The volume per atom and formation energy of some crystals of three elements

Below are 8 crystals of three elements. Their volume per atom and formation energy come from calculations with r2SCAN in VASP.

```
crystal,structure,volume per atom (Å³),formation energy (eV/atom)
Ta2NbRu3,P4/mmm,15.9,-0.34
WMo3N4,Fmm2,10.1,-0.46
Ti3TaGe2,I4mm,16.2,-0.56
Pb6SeS5,P2/m,27.1,-0.67
Zr3Al3C5,P6_3/mmc,12.2,-0.76
BaTiS3,cubic perovskite,22.4,-1.90
Mg3Zn2O5,R-3m,9.5,-2.45
Sr6GeO8,Fm-3m,16.9,-2.76
```

Pb6SeS5 has the largest volume per atom in the table, at 27.1 Å³. Mg3Zn2O5 has the smallest volume per atom, at 9.5 Å³. The volume per atom does not tell us much about the formation energy in this table. There is no clear pattern.